This table covers 17 crystals with the Heusler structure. Its columns give the elastic constant C11, lattice parameter a, minimum optical phonon frequency and elastic constant C44. The numbers come from SevenNet-0 calculations run in SevenNet 0.13.0.

```
crystal  C11 (GPa)   a (Å)  min. optical phonon at Γ (cm⁻¹)  C44 (GPa)
AlFeCo2      228.8  5.7044                              178       93.1
ScZn2Ru       90.9  6.3049                              −34       17.8
CuAg2Sn       63.2  6.5981                               79       19.6
TaNbW2       309.8  6.4892                               25       23.3
ZnFeCo2      193.0  5.7260                              163       86.0
Fe2ReSi      323.2  5.6941                              129       58.1
ScNi2Sb      133.4  6.2302                               82       46.2
Co2ReSi      279.2  5.7263                              127       48.7
Al2CoRh      211.9  5.8819                              133       78.9
NbWMo2       314.6  6.4139                               58       39.0
CoNi2Rh      181.3  5.7428                              154      124.2
MgFeCo2      206.8  5.8373                              181       69.6
CdFeCo2      204.2  5.9556                              135       60.7
Al2CoCu      161.4  5.8036                              102       40.9
ScCd2Ru       72.0  6.7243                               42       29.9
TaW2Mo       313.8  6.4226                               67       31.3
Ni2AuSn      155.0  6.2062                              112       33.8
```

Which crystal has the highest elastic constant C44? The answer is CoNi2Rh, with 124.2 GPa. The lowest elastic constant C44 is found for ScZn2Ru, with 17.8 GPa. A pattern appears when we sort by elastic constant C44. As the elastic constant C44 becomes higher, the minimum optical phonon frequency mostly becomes higher. Some crystals may break the pattern. Here is one exception. The elastic constant C44 of CoNi2Rh is 124.2 GPa, and that of MgFeCo2 is 69.6 GPa. So CoNi2Rh has the higher elastic constant C44. But the minimum optical phonon frequency of CoNi2Rh is lower: 154 cm⁻¹, compared with 181 cm⁻¹ for MgFeCo2.

Check the table for negative phonon frequencies first. A negative number marks an imaginary frequency. If the table has one, the structure is not stable as it stands.